## Calculated in-plane Young's modulus, electron affinity, band gap and mean nearest-neighbour distance of single layers

Listed are 19 single layers together with their in-plane Young's modulus, electron affinity, band gap and mean nearest-neighbour distance. The numbers come from calculations with PBEsol, run in VASP.

```
crystal	in-plane Young's modulus (N/m)	electron affinity (eV)	band gap (eV)	mean nearest-neighbour distance (Å)
B6PN5	233.7	2.1	3.213	1.48
B6P5N	146.9	4.0	1.215	1.70
Si5C3	124.5	3.6	1.303	1.86
BAs	118.2	4.2	0.742	1.95
GeSnC2	117.2	3.0	1.754	1.90
AlB3P4	99.7	3.9	1.395	1.91
GaClO	99.4	6.7	1.321	2.28
Al3BP4	69.0	3.9	1.423	2.06
CdPO3	68.9	6.1	1.499	1.72
NbS2Br2	47.4	4.0	1.570	2.38
Na2O	37.9	1.5	1.027	2.29
AlS	37.3	3.6	1.831	2.31
ZnCdBr4	30.4	3.7	3.379	2.64
ZnCdI4	27.8	4.0	2.172	2.86
CaZnBr4	26.5	3.9	3.388	2.67
CuBr	26.5	3.6	1.612	2.44
CdBr2	25.2	3.9	3.303	2.77
CaI2	17.5	2.9	3.739	3.11
PbPTe3	16.2	4.1	1.024	2.58
```

The highest in-plane Young's modulus in the table belongs to B6PN5, at 233.7 N/m. At the other end, PbPTe3 has the lowest in-plane Young's modulus, at 16.2 N/m. Crystals with a higher in-plane Young's modulus tend to have a smaller mean nearest-neighbour distance, though the trend has exceptions. The trend does not hold for BAs compared with CdPO3. Although BAs has the higher in-plane Young's modulus, 118.2 N/m against 68.9 N/m, its mean nearest-neighbour distance of 1.95 Å is larger than the 1.72 Å of CdPO3. The 5 crystals that contain boron have a mean in-plane Young's modulus of 133.5 N/m. The others average 50.2 N/m.